We consider 16 crystals of two elements. Their elastic constant C44 and estimated Vickers hardness were calculated at the PET-OMat-S level with UPET and are listed in the table.

| crystal | structure | C44 (GPa) | estimated Vickers hardness (GPa) |
|---|---|---|---|
| InAs | Pa-3 | 23.9 | 3.7 |
| SiSn | P-6m2 | 28.9 | 5.2 |
| SiSn | wurtzite | 29.9 | 5.2 |
| AlAs | wurtzite | 34.5 | 6.1 |
| Si3Sn5 | P-43m | 38.0 | 4.6 |
| Si3Sn | P-4m2 | 52.8 | 6.4 |
| SiGe9 | I-4m2 | 54.9 | 6.7 |
| Si3Ge5 | P-43m | 62.1 | 7.7 |
| SnC | P6_3mc | 79.3 | 13.6 |
| SnC3 | P-4m2 | 122.4 | 14.9 |
| Sn3N4 | Fd-3m | 124.1 | 14.3 |
| GaN | zinc blende | 146.2 | 16.0 |
| SiC | wurtzite | 152.7 | 28.1 |
| BP | zinc blende | 168.8 | 22.6 |
| SiC | zinc blende | 235.3 | 28.0 |
| Si3N4 | Fd-3m | 325.3 | 37.6 |

Of all entries, Si3N4 shows the highest estimated Vickers hardness and InAs the lowest, at 37.6 GPa and 3.7 GPa respectively. As a rule, though not without exceptions, the crystals with the higher elastic constants C44 also show the higher estimated Vickers hardnesses. An example that departs from the trend is Si3Sn5. Its elastic constant C44 of 38.0 GPa lies above the 28.9 GPa of SiSn (P-6m2), yet its estimated Vickers hardness is lower: 4.6 GPa against 5.2 GPa. A mean estimated Vickers hardness of 22.6 GPa is found for the 3 crystals that contain nitrogen, compared with 11.8 GPa for the rest.